# Computed distance to the site's neighbours and change in volume per atom for a set of point defects in crystals that contain selenium

Here you find 8 point defects in crystals that contain selenium with their distance to the site's neighbours and change in volume per atom, each calculated with PBE+D3(BJ) in GPAW 26.7.0.

<table>
<tr><th>crystal</th><th>crystal structure</th><th>defect</th><th>mean distance to neighbours (Å)</th><th>change in volume (%)</th></tr>
<tr><td>SnSeS</td><td>P3m1</td><td>Bi-doped, cell of 36 atoms</td><td>3.10</td><td>0.87</td></tr>
<tr><td>ZrSe2</td><td>CdI2 type</td><td>25% Sb</td><td>3.02</td><td>−1.13</td></tr>
<tr><td>WMoSe2S2</td><td>P3m1</td><td>Bi-doped, +1.5% biaxial strain in the (0001) plane, cell of 24 atoms</td><td>2.86</td><td>2.54</td></tr>
<tr><td>TaNbSe2S2</td><td>P3m1</td><td>25% As</td><td>2.72</td><td>−0.21</td></tr>
<tr><td>W2Se3S</td><td>P3m1</td><td>16.7% Br</td><td>2.71</td><td>1.04</td></tr>
<tr><td>Ga4Te2SeS</td><td>P3m1</td><td>12.5% Si</td><td>2.59</td><td>−0.96</td></tr>
<tr><td>PtSeS</td><td>P3m1</td><td>Ti-doped, cell of 24 atoms</td><td>2.58</td><td>0.50</td></tr>
<tr><td>TaMoSe2S2</td><td>P-6m2</td><td>P-doped, cell of 24 atoms</td><td>2.46</td><td>−0.45</td></tr>
</table>

Knowing the distance to the site's neighbours of a crystal here tells you little about its change in volume per atom. The change in volume per atom is largest for Bi-doped WMoSe2S2, at 2.54 %, and smallest for ZrSe2 with 25% Sb, at −1.13 %.